# Films with (100) faces: work function and density of states near the Fermi level

We calculated the work function and density of states near the Fermi level of 11 films with (100) faces with r2SCAN. The runs were done in the unnamed code. The table shows the results.

```
crystal,crystal structure,film,work function (eV),DOS within 0.2 eV of the Fermi level (states/eV per atom)
Ni2B(100),I4/mcm,5.0 Å,4.350,0.594
AlCu(100),C2/m,4.0 Å,4.426,0.421
CsKNF(100),–,"7 Å, K at the surface",1.011,0.808
ThNi(100),–,"14 Å, Th at the surface",2.606,0.861
LaMg2Zn2(100),I4/mmm,8.6 Å,3.316,0.745
ZrHfSi2(100),–,"11 Å, Zr at the surface",3.576,0.454
WMoSi4(100),Cmmm,11.2 Å,4.187,0.356
VNi2(100),Immm,5.0 Å,4.351,1.309
ThGe2(100),Cmmm,4.0 Å,4.864,0.948
TaNbAsP(100),Imm2,8.4 Å,4.751,0.602
BaAl4(100),I4/mmm,9.0 Å,3.459,0.445
```

The work function varies without a clear pattern as the density of states near the Fermi level changes. Split the table into the 3 crystals that contain nickel and the rest. The mean density of states near the Fermi level is 0.921 states/eV per atom for the first group and 0.597 states/eV per atom for the second.